Density and lattice parameter a of crystals of space group Pa-3 that contain antimony

The table below lists the density and lattice parameter a of 8 crystals of space group Pa-3 that contain antimony, as calculated with PBEsol in Quantum ESPRESSO. Unlike the other columns, the mean atomic mass was not calculated but derived from the formula.

```
crystal  mean atomic mass (u)  density (g/cm³)   a (Å)
BaSb2                  126.95             4.82  8.0647
AlSb                    74.37             4.68  7.5041
GaSb                    95.74             6.14  7.4543
AuSb2                  146.83             9.84  6.6748
SiSb2                   90.54             6.19  6.6301
ZnSb2                  102.97             7.14  6.5993
PdSb2                  116.65             8.58  6.4695
PtSb2                  146.20            10.82  6.4576
```

The smallest lattice parameter a is obtained for PtSb2, with 6.4576 Å, and the largest for BaSb2, with 8.0647 Å. A higher density tends to go with a smaller lattice parameter a in this table. An exception is found in AuSb2 and ZnSb2: AuSb2 has the higher density of the two (9.84 g/cm³ against 7.14 g/cm³), yet its lattice parameter a is larger than that of ZnSb2 (6.6748 Å against 6.5993 Å).